### Work function and density of states near the Fermi level of films that contain nickel, calculated values

For this sheet I ran r2SCAN calculations in the unnamed plane-wave code on 12 films that contain nickel. The table gives the resulting work function and density of states near the Fermi level. The structures used here had already been relaxed with PBEsol.

| crystal | crystal structure | film | work function (eV) | DOS within 0.2 eV of the Fermi level (states/eV per atom) |
|---|---|---|---|---|
| CoNiSi4(001) | C2/m | 19.3 Å | 5.117 | 0.27 |
| NiPdSiGe(100) | Pmn2_1 | 6.8 Å | 4.625 | 0.41 |
| Ni3Sn2Sb2(001) | C2/m | 10.2 Å | 4.476 | 0.41 |
| Ni3Sn4(001) | C2/m | 15.0 Å | 4.384 | 0.52 |
| Ni5P8S2(001) | – | 14 Å, S at the surface | 5.115 | 0.35 |
| CoNiSi2(001) | P2_1 | 4.4 Å | 4.782 | 0.54 |
| ZnAl4Ni(100) | I422 | 12.1 Å | 4.316 | 0.41 |
| Fe2Co3NiIr(100) | – | 10 Å, Ir at the surface | 5.214 | 0.81 |
| Ni3Sn2(100) | Pnma | 3.5 Å | 4.363 | 0.75 |
| Ni5P8Se2(001) | – | 14 Å, Se at the surface | 4.850 | 0.33 |
| MnFeNiPt(110) | P4mm | 5.7 Å | 4.631 | 0.61 |
| Al2NiPt(100) | P2_1 | 4.7 Å | 4.677 | 0.44 |

The work function is largest for Fe2Co3NiIr(100), with 5.214 eV, and smallest for ZnAl4Ni(100), with 4.316 eV. I looked for a connection between the work function and the density of states near the Fermi level but see none that is clear.

Although Ni3Sn4(001) and Ni3Sn2(100) have nearly equal work functions, 4.384 eV and 4.363 eV, their densities of states near the Fermi level of 0.52 states/eV per atom and 0.75 states/eV per atom are clearly different. Split into two groups, the table gives a mean work function of 5.038 eV for the 3 crystals that contain cobalt and 4.604 eV for all others.